Band gap, density and mean nearest-neighbour distance across crystals that contain magnesium

I ran 6 crystals that contain magnesium through VASP 6.6.1 at the LDA+U level. The table gives their band gap, density and mean nearest-neighbour distance. The mean atomic mass isn't a calculated result. It follows from the formula.

| crystal | structure | mean atomic mass (u) | band gap (eV) | density (g/cm³) | mean nearest-neighbour distance (Å) |
|---|---|---|---|---|---|
| Mg2TeS | P-4m2 | 52 | 1.6 | 3.23 | 2.5346 |
| CaMgO2 | R-3m | 24 | 4.2 | 3.62 | 2.1926 |
| MgO | rock salt | 20 | 5.0 | 3.71 | 2.0807 |
| MgGeO2 | R-3m | 32 | 0.9 | 4.91 | 2.1663 |
| CaMgZn4As4 | P2/m | 63 | 0.2 | 5.61 | 2.5178 |
| MgIn3 | Cu3Au type | 92 | 0.0 | 6.67 | 3.1904 |

Mg2TeS has the lowest density here, 3.23 g/cm³. At the other end is MgIn3, with 6.67 g/cm³. Density and band gap tend to go opposite ways. Where the density is higher, the band gap is usually smaller. Mg2TeS and MgO are a counterexample. With 3.71 g/cm³ against 3.23 g/cm³, MgO has the higher density. But its band gap is larger: 5.0 eV, against 1.6 eV for Mg2TeS.